The table lists the density, c-axis lattice thermal conductivity at 300 K and band gap of 8 crystals of three elements, calculated with r2SCAN in VASP 6.6.1.

| crystal | structure | density (g/cm³) | c-axis lattice thermal conductivity at 300 K (W/(m K)) | band gap (eV) |
|---|---|---|---|---|
| Zn3TeS2 | I-4m2 | 4.81 | 8.81 | 1.67 |
| Al5GaSb6 | P-4m2 | 4.40 | 34.14 | 1.27 |
| Mg3BN3 | P4/mmm | 2.81 | 12.55 | 0.63 |
| Sr2CaO3 | P-3m1 | 4.52 | 7.93 | 3.81 |
| NbInO4 | I-4m2 | 5.39 | 1.26 | 2.40 |
| CsZnP | P-6m2 | 4.49 | 2.25 | 1.13 |
| RbCdP | P4/nmm | 4.57 | 1.45 | 0.94 |
| Cd2TeS | P-4m2 | 5.30 | 3.92 | 0.92 |

With 34.14 W/(m K), Al5GaSb6 has the highest c-axis lattice thermal conductivity at 300 K of all, while the c-axis lattice thermal conductivity at 300 K of NbInO4, 1.26 W/(m K), is the lowest in the table. A higher density is, for the most part, accompanied by a lower c-axis lattice thermal conductivity at 300 K. Compare Zn3TeS2 and CsZnP: the first has the higher density, 4.81 g/cm³ against 4.49 g/cm³, but its c-axis lattice thermal conductivity at 300 K is higher, 8.81 W/(m K) against 2.25 W/(m K). Cd2TeS and RbCdP form a second exception: Cd2TeS has the higher density (5.30 g/cm³ against 4.57 g/cm³), yet its c-axis lattice thermal conductivity at 300 K is higher (3.92 W/(m K) against 1.45 W/(m K)).